The table lists the density of states near the Fermi level and mean nearest-neighbour distance of 8 crystals of space group Cmcm, calculated with PBEsol in SIESTA. The column of mean atomic mass depends only on the formula of each crystal, not on the calculations.

```
crystal,mean atomic mass (u),DOS within 0.2 eV of the Fermi level (states/eV per atom),mean nearest-neighbour distance (Å)
BaSn,128,0.365,3.2828
CaAg,74,0.564,2.9716
BaNiSeO,73,0.756,2.2501
NiCu2Sn,76,0.456,2.5431
MgMoO3,34,0.612,2.0418
BaSi,83,0.339,2.9249
BaGe,105,0.313,3.0298
BaPb,172,0.370,3.3738
```

The mean nearest-neighbour distance ranges from 2.0418 Å for MgMoO3 to 3.3738 Å for BaPb. Where the mean atomic mass is higher, the mean nearest-neighbour distance is mostly larger too. Contrary to this tendency, the mean nearest-neighbour distance of NiCu2Sn (2.5431 Å) is smaller than that of CaAg (2.9716 Å), even though the mean atomic mass of NiCu2Sn (76 u) is higher than that of CaAg (74 u). CaAg and BaNiSeO differ little in mean atomic mass, 74 u compared with 73 u, but considerably in mean nearest-neighbour distance, 2.9716 Å compared with 2.2501 Å.